Films that contain phosphorus compared by minimum direct gap and electron affinity

We start from 10 films that contain phosphorus. For each of them the table gives the minimum direct gap and electron affinity, calculated at the PBEsol level with VASP 6.6.1.

```json
[
  {"crystal": "In2BiP(11-20)", "crystal structure": "R3m", "film": "4.4 Å", "minimum direct gap (eV)": 1.48, "electron affinity (eV)": 3.5},
  {"crystal": "Ga3In2As4P(11-20)", "crystal structure": "R3m", "film": "4.1 Å", "minimum direct gap (eV)": 1.75, "electron affinity (eV)": 3.7},
  {"crystal": "Ga5As3P2(010)", "crystal structure": "Cm", "film": "3.9 Å", "minimum direct gap (eV)": 1.75, "electron affinity (eV)": 3.7},
  {"crystal": "AlIn3As2P2(010)", "crystal structure": "Cm", "film": "8.3 Å", "minimum direct gap (eV)": 1.30, "electron affinity (eV)": 4.0},
  {"crystal": "AlGaSbP(11-20)", "crystal structure": "P3m1", "film": "12.3 Å", "minimum direct gap (eV)": 0.67, "electron affinity (eV)": 4.1},
  {"crystal": "InP(110)", "crystal structure": "zinc blende", "film": "16.6 Å", "minimum direct gap (eV)": 0.97, "electron affinity (eV)": 4.2},
  {"crystal": "GaBP2(11-20)", "crystal structure": "R3m", "film": "7.1 Å", "minimum direct gap (eV)": 1.04, "electron affinity (eV)": 4.7},
  {"crystal": "Ga2InAs2P(11-20)", "crystal structure": "P3m1", "film": "6.1 Å", "minimum direct gap (eV)": 0.63, "electron affinity (eV)": 4.8},
  {"crystal": "B5Sb2AsP2(11-20)", "crystal structure": "R3m", "film": "6.9 Å", "minimum direct gap (eV)": 0.48, "electron affinity (eV)": 4.8},
  {"crystal": "BeSiP2(11-20)", "crystal structure": "R3m", "film": "7.2 Å", "minimum direct gap (eV)": 0.86, "electron affinity (eV)": 5.0}
]
```

- The electron affinity ranges from 3.5 eV for In2BiP(11-20) to 5.0 eV for BeSiP2(11-20).
- Crystals with a larger minimum direct gap mostly have a smaller electron affinity, although this is a tendency rather than a strict rule.
- Compare GaBP2(11-20) with AlGaSbP(11-20). Although GaBP2(11-20) has the larger minimum direct gap of the two (1.04 eV against 0.67 eV), its electron affinity of 4.7 eV is larger than the 4.1 eV of AlGaSbP(11-20).